For 7 crystals that contain silicon we calculated the birefringence, electronic permittivity, static permittivity and elastic constant C13 with PBE, running the unnamed code, and the results are summarised below.

| crystal | birefringence, extraordinary less ordinary index | electronic relative permittivity | static relative permittivity | C13 (GPa) |
|---|---|---|---|---|
| K2CdSiSe4 (I-4) | -0.0946 | 5.00 | 13.1 | 17.8 |
| SiO2 (P3_221) | 0.0093 | 2.44 | 4.6 | 8.2 |
| SiO2 (P3_121) | 0.0096 | 2.43 | 4.6 | 8.1 |
| Si3Ge3N8 (P-6) | 0.0184 | 4.73 | 9.2 | 92.4 |
| Si3N4 (P6_3/m) | 0.0217 | 4.28 | 8.2 | 105.1 |
| SiO2 (rutile) | 0.0453 | 3.48 | 11.8 | 177.5 |
| Mg2SiSnN4 (I-4) | 0.0935 | 5.30 | 9.7 | 121.4 |

Crystals with a higher birefringence tend to have a higher elastic constant C13 as well. One exception is SiO2 (P3_121), whose birefringence of 0.0096 is higher than the -0.0946 of K2CdSiSe4, whilst its elastic constant C13, 8.1 GPa, is lower than 17.8 GPa.